This section reports calculated maximum gap near the Fermi level and maximum atomic spin moment for 11 point defects in crystals that contain sodium. All values were obtained with r2SCAN as implemented in the unnamed code. The geometries were taken from an earlier relaxation carried out with PBEsol.

```
crystal     crystal structure                                      defect  max. gap near the Fermi level (eV)  max. spin moment of an atom (μB)
NaCu7O4                  C2/m                   F-doped, cell of 24 atoms                               0.618                               0.1
Na3VO4                  I-42m                 V vacancy, cell of 31 atoms                               1.231                               0.2
NaLiNb2O6                  R3                  Cl-doped, cell of 40 atoms                               3.119                               0.2
Na6WSnO8                   P2  Na vacancy (site 2 of 6), cell of 31 atoms                               3.069                               0.3
PaNa3F8                I4/mmm                 F vacancy, cell of 23 atoms                               5.058                               0.5
KNaTa2O6               P4/mmm                   N-doped, cell of 40 atoms                               1.023                               0.6
Na2Cu2TeO6               C2/m                  Ta-doped, cell of 44 atoms                               0.887                               0.6
NaV3O8                 P2_1/m   O vacancy (site 6 of 8), cell of 47 atoms                               1.528                               0.7
Na2WO4                 spinel          Na-on-W antisite, cell of 56 atoms                               4.062                               1.1
Na2AlNiF7                Imma           Li interstitial, cell of 45 atoms                               2.661                               1.6
Na6MnCl8                Fm-3m  Cl vacancy (6-fold site), cell of 29 atoms                               2.462                               4.4
```

No clear relation between the maximum atomic spin moment and the maximum gap near the Fermi level can be seen in this table. The largest maximum gap near the Fermi level in the table belongs to the F vacancy in PaNa3F8 (5.058 eV), the smallest to F-doped NaCu7O4 (0.618 eV). The mean maximum gap near the Fermi level is 1.942 eV for the 8 crystals that contain oxygen and 3.394 eV for all other crystals in the table.